# Computed mean nearest-neighbour distance and surface energy for films with (100) faces

Below are mean nearest-neighbour distance and surface energy for 6 films with (100) faces. All numbers come from our own PET-OMAD-S calculations in UPET 0.3.1.

| crystal | crystal structure | film | mean nearest-neighbour distance (Å) | surface energy (J/m²) |
|---|---|---|---|---|
| CoNiB2(100) | C2/m | 10.8 Å | 1.927 | 2.4 |
| CuAgRu(100) | I4mm | 6.6 Å | 2.485 | 1.7 |
| AuPd(100) | P4/nmm | 4.3 Å | 2.703 | 1.6 |
| LiZr(100) | P4/nmm | 9.0 Å | 2.927 | 1.2 |
| Sn(100) | I4_1/amd | 11.9 Å | 2.952 | 0.4 |
| CsPbBr3(100) | I4/mcm | 4.1 Å | 3.032 | 0.2 |

CsPbBr3(100) has the largest mean nearest-neighbour distance in the table, at 3.032 Å, and CoNiB2(100) the smallest, at 1.927 Å. We find no exception: ranked by mean nearest-neighbour distance, the crystals stand in the reverse order of their ranking by surface energy.